In this experiment 7 crystals of two elements were calculated with r2SCAN in VASP, and their volume per atom, Young's modulus and Debye temperature are set out below.

| crystal | volume per atom (Å³) | Young's modulus (GPa) | elastic Debye temperature (K) |
|---|---|---|---|
| Si5Pb (P3m1) | 22.87 | 115 | 386 |
| TiS (I4_1md) | 14.84 | 263 | 661 |
| VCr3 (Fm-3m) | 11.64 | 281 | 558 |
| CdS (wurtzite) | 25.47 | 47 | 217 |
| MgW2 (cubic Laves) | 18.04 | 179 | 302 |
| CrSi2 (I4/mmm) | 11.61 | 443 | 880 |
| Sr2Si (antifluorite) | 37.02 | 49 | 252 |

Of the crystals in the table, Sr2Si has the largest volume per atom, at 37.02 Å³, and CrSi2 the smallest, at 11.61 Å³. Sorting the table by volume per atom shows the Young's modulus decreasing for the most part. The tendency fails for Sr2Si relative to CdS: the volume per atom is larger for Sr2Si (37.02 Å³, as against 25.47 Å³), whereas the Young's modulus is higher (49 GPa, as against 47 GPa). For VCr3 and CrSi2 the volume per atom is nearly equal (11.64 Å³, 11.61 Å³), while the Young's modulus differs markedly (281 GPa, 443 GPa).